Calculations with PBE in VASP 6.6.1 supply the volume per atom and density of 16 crystals that contain bromine, and the table collects the results. The column for mean atomic mass stands apart from the rest, because it is determined by the formula rather than obtained from the calculations.

| crystal | volume per atom (Å³) | density (g/cm³) | mean atomic mass (u) |
|---|---|---|---|
| Li3Br (R32) | 31.0 | 1.35 | 25.18 |
| ZrBr5 (P6/mmm) | 50.0 | 2.72 | 81.79 |
| CoBr4 (P-43m) | 44.8 | 2.81 | 75.71 |
| SeBr2Cl6 (Fm-3m) | 28.4 | 2.93 | 50.16 |
| KBr (Pmma) | 33.1 | 2.99 | 59.50 |
| SnBr4Cl (P-6m2) | 40.7 | 3.22 | 78.96 |
| Be2Br3 (Cm) | 21.9 | 3.92 | 51.55 |
| SiBr5 (P-62m) | 28.5 | 4.15 | 71.27 |
| BeBr3 (Cu3Au type) | 24.2 | 4.28 | 62.18 |
| Ba3Br2 (P-3m1) | 44.3 | 4.28 | 114.36 |
| GeBr (NiAs type) | 28.1 | 4.51 | 76.27 |
| SrBr3 (Cu3Au type) | 29.6 | 4.59 | 81.83 |
| TiBr3 (Cu3Au type) | 23.8 | 5.01 | 71.89 |
| ZrBr3 (Fm-3m) | 22.8 | 6.01 | 82.73 |
| V3Br (I4/mmm) | 14.4 | 6.71 | 58.18 |
| Nb3Br2 (R-3c) | 19.2 | 7.57 | 87.71 |

The two ends of the table in volume per atom are ZrBr5, with 50.0 Å³, and V3Br, with 14.4 Å³, the former having the largest volume per atom and the latter the smallest volume per atom. Crystals with a larger volume per atom tend to have a lower density, although this is a tendency rather than a strict rule. Ba3Br2 and SeBr2Cl6 run against this tendency. Ba3Br2 has the larger volume per atom (44.3 Å³ against 28.4 Å³), while its density of 4.28 g/cm³ is higher than the 2.93 g/cm³ of SeBr2Cl6. Density is the mean atomic mass divided by the volume per atom, and this explains why Ba3Br2 is denser than SeBr2Cl6 despite having the larger volume per atom. The atoms of Ba3Br2 are heavier on average, 114.36 u as opposed to 50.16 u, and the higher mass outweighs the larger volume.